Calculated values of the density and band gap follow for 18 crystals that contain caesium. The method is PBEsol, and the program is VASP 6.6.1.

```
crystal              density (g/cm³)  band gap (eV)
Cs2AgSbBr6 (P4/mmm)              4.7            0.0
CsVO2 (P4/mmm)                   5.4            0.0
Cs2GaAgCl6 (P4/mmm)              4.1            0.0
CsIn2Ag2As3 (P-4m2)              6.4            0.0
Cs2Mg5Sn3 (I4/mmm)               4.0            0.0
CsTlH2 (R-3m)                    6.6            0.0
Cs3Rb5O4 (Cm)                    3.8            0.5
CsRbNi2Cl6 (P-6m2)               3.7            0.9
CsRbTlSbCl6 (F-43m)              3.6            1.2
CsAgF2 (P4/mmm)                  5.6            1.3
CsRbS3 (Cmc2_1)                  3.4            1.4
CsS3I (R3m)                      3.2            1.4
Cs2Y2Hg2SeS5 (Amm2)              5.3            1.8
Cs4SnS4 (P-43m)                  3.9            2.3
Cs2CO3 (P6_3/mcm)                4.5            3.3
CsSb4F13 (I-4)                   4.8            4.5
Cs2NaGaF6 (Fm-3m)                4.8            6.1
CsRbZrF6 (P3m1)                  4.3            7.0
```

The highest density belongs to CsTlH2 (6.6 g/cm³), the lowest density to CsS3I (3.2 g/cm³). Sorting by the band gap does not give any clear pattern in the density. The 5 crystals that contain rubidium have a mean density of 3.8 g/cm³. The others have a mean of 4.9 g/cm³.

These results do not establish that each crystal can be made. Some of the structures exist only on paper.